**Table of minimum direct gaps for crystals that contain zinc**

mBJ calculations in VASP supply the minimum direct gaps for the 14 crystals that contain zinc of this table. All structures come from an earlier relaxation with PBEsol. The mean atomic mass is not a calculated result but follows from the formula.

```
crystal,structure,mean atomic mass (u),minimum direct gap (eV)
NaZnHF2,Pmmm,25.5,7.4
Mg2ZnO3,I4/mmm,27.0,5.6
MgZnW2O8,P2,48.8,4.2
ZnS,zinc blende,48.7,3.8
ZnS,NiAs type,48.7,3.4
ZnGeN2,Pna2_1,41.5,3.2
MgZn3O4,Pm,35.6,3.1
Mg2Zn3Te5,Imm2,88.3,2.8
ZnO,zinc blende,40.7,2.5
ZnPbS2,P3m1,84.2,2.2
MgZn2TeSe2,P3m1,73.4,2.1
ZnSnO2,Pm,54.0,1.9
Zn2TeSe,R3m,84.3,1.9
ZnHgSe2,R3m,106.0,1.0
```

Of the crystals listed, NaZnHF2 has the largest minimum direct gap, at 7.4 eV, and ZnHgSe2 the smallest, at 1.0 eV. Where the mean atomic mass is higher, the minimum direct gap is usually smaller. MgZnW2O8 runs against this: its mean atomic mass is higher than that of MgZn3O4 (48.8 u against 35.6 u), yet its minimum direct gap is larger (4.2 eV against 3.1 eV). A further exception: Mg2Zn3Te5 has a higher mean atomic mass than ZnSnO2 (88.3 u against 54.0 u), while the minimum direct gap of Mg2Zn3Te5 (2.8 eV) is larger than that of ZnSnO2 (1.9 eV). The 3 crystals that contain selenium have a mean minimum direct gap of 1.7 eV. The others average 3.6 eV.